The table below lists the formation energy, volume per atom and density of 10 crystals that contain tellurium, which I calculated with r2SCAN+rVV10 in the unnamed code. I have included the mean atomic mass, but it was not calculated in the same sense as the other columns. It comes from the formula alone.

| crystal | formation energy (eV/atom) | volume per atom (Å³) | mean atomic mass (u) | density (g/cm³) |
|---|---|---|---|---|
| TeH5C5N3 (P-1) | 0.0711 | 11.975 | 17 | 2.325 |
| Te3H8C16 (P2_12_12_1) | 0.1899 | 13.396 | 22 | 2.677 |
| Re4Te3Se3S2 (P3m1) | −0.0514 | 21.252 | 119 | 9.303 |
| Ta2WTe2Se2S2 (P3m1) | −0.6544 | 22.826 | 114 | 8.269 |
| WSnTeS3 (P2_1/m) | −0.3343 | 23.276 | 88 | 6.258 |
| W3MoTe8 (P-6m2) | −0.1390 | 25.694 | 139 | 8.985 |
| Bi4Te3S3 (R3m) | −0.3867 | 30.251 | 131 | 7.218 |
| GeBiSbTe4 (R3m) | −0.1389 | 31.849 | 131 | 6.806 |
| Bi2Te2Se (R-3m) | −0.3431 | 32.960 | 150 | 7.579 |
| Bi4Te3 (R-3m) | −0.1914 | 34.866 | 174 | 8.292 |

Of the crystals in the table, Re4Te3Se3S2 has the highest density (9.303 g/cm³) and TeH5C5N3 the lowest (2.325 g/cm³). As a rough rule, the higher the mean atomic mass, the higher the density, with some exceptions. Not every pair fits. For Bi2Te2Se and Re4Te3Se3S2 the mean atomic mass is 150 u and 119 u, the density 7.579 g/cm³ and 9.303 g/cm³, so Bi2Te2Se has the lower density in spite of its higher mean atomic mass. The heavier atoms of Bi2Te2Se would suggest a higher density, but they occupy more room (32.960 Å³ per atom against 21.252 Å³ for Re4Te3Se3S2). That is what makes Bi2Te2Se the less dense of the two. Splitting the table into the 3 crystals that contain selenium and the rest, I find mean values of density of 8.384 g/cm³ and 6.080 g/cm³.